# Mean nearest-neighbour distance and work function of films that contain nickel

This table holds the mean nearest-neighbour distance and work function of 11 films that contain nickel. The numbers come from PBE calculations run in Quantum ESPRESSO 7.5.

| crystal | crystal structure | film | mean nearest-neighbour distance (Å) | work function (eV) |
|---|---|---|---|---|
| BaCoNiAs2(100) | I-4m2 | 6.1 Å | 2.493 | 3.4 |
| HfNi2Si2(100) | I4/mmm | 5.6 Å | 2.348 | 4.6 |
| Al2NiPt(100) | Pmn2_1 | 8.3 Å | 2.493 | 4.8 |
| Ni3Pd(111) | Cu3Au type | 4.2 Å | 2.476 | 5.0 |
| TiAl2CoNi2(11-20) | P3m1 | 8.2 Å | 2.441 | 4.5 |
| ScNi2Si2(100) | I4/mmm | 3.8 Å | 2.306 | 4.5 |
| Ni2SiGe(010) | Pmc2_1 | 5.7 Å | 2.283 | 4.4 |
| SrNi2Ge2(100) | I4/mmm | 4.2 Å | 2.456 | 3.6 |
| Al2Ni3Sb2(010) | Cm | 9.8 Å | 2.478 | 4.6 |
| NiGe(001) | – | 9 Å, Ge at the surface | 2.364 | 4.5 |
| VNi2(100) | Immm | 6.3 Å | 2.419 | 4.4 |

In this table, mean nearest-neighbour distance and work function show no clear relation. The work function is largest for Ni3Pd(111) (5.0 eV) and smallest for BaCoNiAs2(100) (3.4 eV).